### Outward shift of the neighbours and defect formation energy in a set of point defects in crystals that contain titanium

We calculated the outward shift of the neighbours and defect formation energy of 7 point defects in crystals that contain titanium with PBE, using VASP 6.6.1. The results are summarized in the table.

```
crystal     crystal structure                                                            defect  mean outward shift of neighbours (Å)  defect formation energy (eV)
SrTiO3                   P4mm                                      Sr vacancy, cell of 39 atoms                                   0.1                           8.3
Ti2TaAl8Ru               Amm2                 Al-on-Ti antisite (site 1 of 2), cell of 36 atoms                                   0.0                           1.8
Zr2TiPtSi4                 Pm  Si vacancy (next to 2 Pt, 2 Si, 2 Ti and 3 Zr), cell of 31 atoms                                  −0.1                           0.7
Zr2HfTiO8                 I-4                        Zr vacancy (4-fold site), cell of 23 atoms                                   0.5                          13.6
TiIrO4                  I-4m2                               Ti-on-Ir antisite, cell of 30 atoms                                   0.0                          −7.8
TiSnPb2O6                Amm2                        O vacancy (next to 2 Ti), cell of 29 atoms                                   0.2                           4.5
Hf3Ti2NbN6               Amm2                        Hf vacancy (site 3 of 3), cell of 23 atoms                                   0.1                           3.4
```

The defect formation energy ranges from −7.8 eV for the Ti-on-Ir antisite in TiIrO4 to 13.6 eV for the Zr vacancy in Zr2HfTiO8. Crystals with a higher defect formation energy tend to have a larger outward shift of the neighbours as well. Compare the Sr vacancy in SrTiO3 with the O vacancy in TiSnPb2O6: the defect formation energy is 8.3 eV for the Sr vacancy in SrTiO3 and 4.5 eV for the O vacancy in TiSnPb2O6, so the Sr vacancy in SrTiO3 has the higher defect formation energy. Its outward shift of the neighbours, however, is smaller, 0.1 Å against 0.2 Å. Each defect is neutral, and its energy is computed for atoms exchanged with the pure elements.